**Table of films that contain gallium with minimum direct gap and electron affinity**

The numbers below are calculated, not measured: minimum direct gap and electron affinity for 7 films that contain gallium, obtained with PBE in SIESTA. Before these calculations, the structures had been relaxed with a different method, PBEsol.

\begin{tabular}{lrrrr}
\hline
crystal & crystal structure & film & minimum direct gap (eV) & electron affinity (eV) \\
\hline
GaIn2Sb3(11-20) & P3m1 & 6.8 Å & 0.56 & 4.314 \\
Ga3As2P(11-20) & P3m1 & 7.9 Å & 1.54 & 3.866 \\
GaAlSb2(11-20) & R3m & 8.7 Å & 1.09 & 3.860 \\
Al2Ga2InSb5(11-20) & R3m & 8.8 Å & 1.19 & 3.805 \\
Al2Ga4BiSbP4(11-20) & – & 8 Å, Bi at the surface & 1.23 & 3.752 \\
MgScGaO4(11-20) & R3m & 8.2 Å & 3.14 & 2.386 \\
Sc2AlGaN4(11-20) & P3m1 & 8.3 Å & 2.21 & 1.954 \\
\hline
\end{tabular}

If you sort by electron affinity, GaIn2Sb3(11-20) comes out on top with 4.314 eV and Sc2AlGaN4(11-20) at the bottom with 1.954 eV. Looking down the columns, crystals with a larger electron affinity usually show a smaller minimum direct gap. Compare Ga3As2P(11-20) with Al2Ga2InSb5(11-20). Although Ga3As2P(11-20) has the larger electron affinity, 3.866 eV against 3.805 eV, its minimum direct gap of 1.54 eV is larger than that of Al2Ga2InSb5(11-20), 1.19 eV. Averaged over the 4 crystals that contain antimony, the electron affinity comes to 3.933 eV, compared with 2.735 eV for the remaining ones.